Listed here are lattice parameter c, product of resistivity and mean free path, basal-plane Drude plasma energy and mean nearest-neighbour distance for 6 crystals of the WC type. The values were obtained from calculations with LDA in VASP.

| crystal | c (Å) | resistivity × mean free path (×10⁻¹⁶ Ω m²) | basal-plane Drude plasma energy (eV) | mean nearest-neighbour distance (Å) |
|---|---|---|---|---|
| WC | 2.819 | 23.617 | 3.501 | 2.18 |
| MoP | 3.161 | 10.968 | 5.308 | 2.43 |
| WP | 3.181 | 10.209 | 5.681 | 2.44 |
| TaP | 3.305 | 47.871 | 1.958 | 2.51 |
| NbP | 3.321 | 36.289 | 2.089 | 2.52 |
| NbAs | 3.452 | 49.272 | 1.708 | 2.60 |

The crystal ranked first in basal-plane Drude plasma energy is ranked last in product of resistivity and mean free path, and this reversal holds for every crystal in the table. The basal-plane Drude plasma energy ranges from 1.708 eV for NbAs to 5.681 eV for WP.